## Computed values of elastic constant C12 and Poisson's ratio for crystals of two elements

Every value in the table below is a calculated one: Quantum ESPRESSO was used with PBEsol to obtain the elastic constant C12 and Poisson's ratio of 9 crystals of two elements.

<table>
<tr><th>crystal</th><th>structure</th><th>C12 (GPa)</th><th>Poisson's ratio</th></tr>
<tr><td>Li3Pb</td><td>Fm-3m</td><td>23</td><td>0.2276</td></tr>
<tr><td>Ge3Sn</td><td>P-4m2</td><td>24</td><td>0.2452</td></tr>
<tr><td>CaHg</td><td>CsCl type</td><td>32</td><td>0.2649</td></tr>
<tr><td>CaPd</td><td>CsCl type</td><td>56</td><td>0.3517</td></tr>
<tr><td>PdAs2</td><td>Pa-3</td><td>72</td><td>0.3143</td></tr>
<tr><td>LiPd</td><td>CsCl type</td><td>72</td><td>0.3237</td></tr>
<tr><td>MgAu</td><td>CsCl type</td><td>84</td><td>0.3447</td></tr>
<tr><td>CdO</td><td>rock salt</td><td>112</td><td>0.3512</td></tr>
<tr><td>TaW</td><td>Fd-3m</td><td>199</td><td>0.3520</td></tr>
</table>

TaW stands out with the highest elastic constant C12 in the table (199 GPa), while the lowest elastic constant C12 belongs to Li3Pb (23 GPa). A higher Poisson's ratio and a higher elastic constant C12 tend to go together in these crystals, even if not every crystal fits the pattern. Look at CaPd and MgAu to see that the rule is not strict: CaPd has a higher Poisson's ratio (0.3517 against 0.3447), but a lower elastic constant C12 (56 GPa against 84 GPa). Although the Poisson's ratio is almost equal for CaPd (0.3517) and TaW (0.3520), their elastic constant C12 differs clearly, 56 GPa against 199 GPa.